## Crystals that contain arsenic and their computed density and volume per atom

For 11 crystals that contain arsenic I ran PBE calculations in VASP 6.6.1. The table shows the resulting density and volume per atom. The mean atomic mass isn't a calculated result. It follows directly from the formula.

```
crystal   structure  density (g/cm³)  mean atomic mass (u)  volume per atom (Å³)
BiAs       wurtzite            6.613                 142.0                  35.6
In3SbAs2       Pmmm            6.496                 102.7                  26.2
InAs           Pmma            6.758                  94.9                  23.3
In2As3        Pm-3m            5.035                  90.9                  30.0
ZrAs3         Fm-3m            6.746                  79.0                  19.4
AsSe4          Cmmm            5.631                  78.2                  23.1
Sc2ZrAs3     P6/mmm            5.227                  67.7                  21.5
Ga2AsP         P3m1            4.573                  61.3                  22.3
As3P2          R-3m            5.212                  57.3                  18.3
BAs            Pmmm            4.862                  42.9                  14.6
B3As2         P-3m1            5.078                  36.5                  11.9
```

Crystals with a higher density mostly have a higher mean atomic mass as well, though not in every case. It doesn't hold for every pair. For Sc2ZrAs3 I get a density of 5.227 g/cm³ and a mean atomic mass of 67.7 u, for In2As3 a density of 5.035 g/cm³ and a mean atomic mass of 90.9 u, so Sc2ZrAs3 has the higher density but its mean atomic mass is lower. The heavier atoms would make In2As3 denser than Sc2ZrAs3, but the extra room reverses that: 30.0 Å³ per atom for In2As3, against 21.5 Å³ for Sc2ZrAs3. With a density of 5.035 g/cm³ for In2As3 and 5.078 g/cm³ for B3As2, the two are close, yet the mean atomic mass comes out at 90.9 u and 36.5 u. The density ranges from 4.573 g/cm³ for Ga2AsP up to 6.758 g/cm³ for InAs.